### Phonon-limited hole mobility at 300 K and isotopically pure lattice thermal conductivity at 300 K for crystals of three elements

The table lists phonon-limited hole mobility at 300 K and isotopically pure lattice thermal conductivity at 300 K for 8 crystals of three elements, calculated with PBEsol in Quantum ESPRESSO 7.5. Mobilities combine HSE06 bands (VASP) with GGA electron–phonon couplings (Quantum ESPRESSO).

| crystal | structure | hole mobility at 300 K (cm²/(V s)) | lattice thermal conductivity at 300 K, single isotopes (W/(m K)) |
|---|---|---|---|
| Al2SbP | P-4m2 | 654.1 | 33.82 |
| Ca3SbN | Pm-3m | 271.2 | 6.49 |
| Zr2SN2 | P-3m1 | 207.9 | 15.81 |
| Cd2TeS | P-4m2 | 114.4 | 4.39 |
| CdGeN2 | R-3m | 72.8 | 7.70 |
| ZnCdSe2 | P-4m2 | 69.6 | 7.06 |
| CdZnS2 | P-4m2 | 44.9 | 14.87 |
| InAgO2 | R-3m | 17.3 | 17.65 |

For these crystals, phonon-limited hole mobility at 300 K and isotopically pure lattice thermal conductivity at 300 K are not related in any evident way. The phonon-limited hole mobility at 300 K of Al2SbP, 654.1 cm²/(V s), is the highest in the table. That of InAgO2, 17.3 cm²/(V s), is the lowest. Crystals that contain cadmium (4 of them) average 75.4 cm²/(V s) in phonon-limited hole mobility at 300 K. The remaining crystals average 287.6 cm²/(V s).